### Results for crystals of space group P-6m2 that contain tungsten, density and volume per atom

This log entry collects the density and volume per atom of 16 crystals of space group P-6m2 that contain tungsten, calculated at the PET-OMat-S level in UPET 0.3.1. For reference, the mean atomic mass is read off the formula rather than calculated.

| crystal | density (g/cm³) | volume per atom (Å³) | mean atomic mass (u) |
|---|---|---|---|
| WMoB4 | 9.7 | 9.217 | 53.84 |
| AlWC2 | 8.3 | 11.729 | 58.71 |
| VWN2 | 11.4 | 9.555 | 65.70 |
| ZrWN2 | 9.8 | 12.852 | 75.77 |
| WP2 | 8.1 | 16.813 | 81.93 |
| NbW2C3 | 10.9 | 12.568 | 82.77 |
| ZrWSi2 | 7.9 | 17.503 | 82.81 |
| ZrTiWC | 9.3 | 14.999 | 83.74 |
| TaNi6W | 12.3 | 12.070 | 89.62 |
| Hf2W2CN3 | 14.4 | 11.226 | 97.34 |
| HfWN2 | 14.7 | 11.018 | 97.59 |
| TaW5N6 | 15.7 | 10.470 | 98.68 |
| Co2Ru4WMo | 12.2 | 13.700 | 100.24 |
| HfAlWC | 11.3 | 14.780 | 100.33 |
| AlW6SiC4 | 13.6 | 12.316 | 100.51 |
| Mn3Pt2W3 | 16.4 | 13.983 | 138.31 |

Sorting by density roughly sorts by mean atomic mass as well, with a higher density usually meaning a higher mean atomic mass. Compared with ZrTiWC, VWN2 has a higher density, 11.4 g/cm³ against 9.3 g/cm³, and nevertheless a lower mean atomic mass, 65.70 u against 83.74 u. Density of ZrTiWC is below that of VWN2 in spite of heavier atoms, because each atom of ZrTiWC occupies more volume, 14.999 Å³ versus 9.555 Å³. Similar density does not mean similar mean atomic mass here. VWN2 (11.4 g/cm³) and HfAlWC (11.3 g/cm³) reach 65.70 u and 100.33 u respectively. Looking down the density column, the values run from 7.9 g/cm³ for ZrWSi2 to 16.4 g/cm³ for Mn3Pt2W3. The 3 crystals that contain zirconium have a mean density of 9.0 g/cm³, against 12.2 g/cm³ for the rest.